The table below lists the linear thermal expansion coefficient at 300 K, bulk modulus, lattice parameter a and heat capacity at 300 K of 15 crystals with the zinc-blende structure, all calculated with PET-OMAD-S in UPET.

```json
[
  {"crystal": "CuI", "linear thermal expansion at 300 K (×10⁻⁶/K)": 13, "bulk modulus (GPa)": 49, "a (Å)": 5.96, "isobaric heat capacity at 300 K (J/(K·mol of atoms))": 24.65},
  {"crystal": "CdS", "linear thermal expansion at 300 K (×10⁻⁶/K)": 3, "bulk modulus (GPa)": 60, "a (Å)": 5.83, "isobaric heat capacity at 300 K (J/(K·mol of atoms))": 23.21},
  {"crystal": "MgSe", "linear thermal expansion at 300 K (×10⁻⁶/K)": 6, "bulk modulus (GPa)": 44, "a (Å)": 5.94, "isobaric heat capacity at 300 K (J/(K·mol of atoms))": 23.16},
  {"crystal": "BaO", "linear thermal expansion at 300 K (×10⁻⁶/K)": 8, "bulk modulus (GPa)": 50, "a (Å)": 5.90, "isobaric heat capacity at 300 K (J/(K·mol of atoms))": 23.09},
  {"crystal": "ZnS", "linear thermal expansion at 300 K (×10⁻⁶/K)": 6, "bulk modulus (GPa)": 76, "a (Å)": 5.36, "isobaric heat capacity at 300 K (J/(K·mol of atoms))": 22.61},
  {"crystal": "SiSn", "linear thermal expansion at 300 K (×10⁻⁶/K)": 5, "bulk modulus (GPa)": 56, "a (Å)": 5.99, "isobaric heat capacity at 300 K (J/(K·mol of atoms))": 22.50},
  {"crystal": "BeTe", "linear thermal expansion at 300 K (×10⁻⁶/K)": 7, "bulk modulus (GPa)": 58, "a (Å)": 5.61, "isobaric heat capacity at 300 K (J/(K·mol of atoms))": 20.64},
  {"crystal": "InN", "linear thermal expansion at 300 K (×10⁻⁶/K)": 4, "bulk modulus (GPa)": 131, "a (Å)": 4.99, "isobaric heat capacity at 300 K (J/(K·mol of atoms))": 19.68},
  {"crystal": "TiN", "linear thermal expansion at 300 K (×10⁻⁶/K)": 3, "bulk modulus (GPa)": 204, "a (Å)": 4.55, "isobaric heat capacity at 300 K (J/(K·mol of atoms))": 18.41},
  {"crystal": "TaC", "linear thermal expansion at 300 K (×10⁻⁶/K)": 2, "bulk modulus (GPa)": 236, "a (Å)": 4.79, "isobaric heat capacity at 300 K (J/(K·mol of atoms))": 18.04},
  {"crystal": "GaN", "linear thermal expansion at 300 K (×10⁻⁶/K)": 4, "bulk modulus (GPa)": 179, "a (Å)": 4.50, "isobaric heat capacity at 300 K (J/(K·mol of atoms))": 17.96},
  {"crystal": "GeC", "linear thermal expansion at 300 K (×10⁻⁶/K)": 4, "bulk modulus (GPa)": 177, "a (Å)": 4.56, "isobaric heat capacity at 300 K (J/(K·mol of atoms))": 16.64},
  {"crystal": "AlN", "linear thermal expansion at 300 K (×10⁻⁶/K)": 3, "bulk modulus (GPa)": 194, "a (Å)": 4.38, "isobaric heat capacity at 300 K (J/(K·mol of atoms))": 15.46},
  {"crystal": "SiC", "linear thermal expansion at 300 K (×10⁻⁶/K)": 2, "bulk modulus (GPa)": 213, "a (Å)": 4.36, "isobaric heat capacity at 300 K (J/(K·mol of atoms))": 13.72},
  {"crystal": "BN", "linear thermal expansion at 300 K (×10⁻⁶/K)": 2, "bulk modulus (GPa)": 364, "a (Å)": 3.60, "isobaric heat capacity at 300 K (J/(K·mol of atoms))": 8.53}
]
```

A higher heat capacity at 300 K tended to go with a larger lattice parameter a in this set. Against this tendency, CdS had a higher heat capacity at 300 K than SiSn (23.21 J/(K·mol of atoms) against 22.50 J/(K·mol of atoms)) but a lattice parameter a that was smaller (5.83 Å against 5.99 Å).